# Mean nearest-neighbour distance, density and formation energy of crystals of space group Cm

The following table collects mean nearest-neighbour distance, density and formation energy for 12 crystals of space group Cm. These are calculated values, obtained with PBE using VASP.

| crystal | mean nearest-neighbour distance (Å) | density (g/cm³) | formation energy (eV/atom) |
|---|---|---|---|
| GePb6C5 | 2.36 | 8.940 | 1.31 |
| ZnPb2Se2S | 2.57 | 6.460 | -0.52 |
| BiSb7Te3Se3 | 2.93 | 6.311 | -0.13 |
| In6PN5 | 2.22 | 6.226 | 0.12 |
| Ge3Sn5C2 | 2.35 | 5.837 | 0.54 |
| Au2As2TeSe2S3 | 2.40 | 5.521 | 0.04 |
| Al3Ga3AsN5 | 1.99 | 4.688 | -0.62 |
| Mg2Cd6Se5S3 | 2.58 | 4.559 | -0.79 |
| YScAl2N4 | 2.07 | 4.537 | -1.31 |
| MgSnO2 | 1.99 | 4.450 | -1.81 |
| CdZnS2 | 2.41 | 4.375 | -0.71 |
| Al3Sb2P | 2.52 | 3.682 | -0.27 |

The formation energy of GePb6C5, 1.31 eV/atom, is the highest in the table, while that of MgSnO2, -1.81 eV/atom, is the lowest. There is a tendency in the table for the formation energy to be higher where the density is higher. An exception is Mg2Cd6Se5S3. Its density (4.559 g/cm³) is higher than that of Al3Sb2P (3.682 g/cm³), while its formation energy (-0.79 eV/atom) is lower than that of Al3Sb2P (-0.27 eV/atom).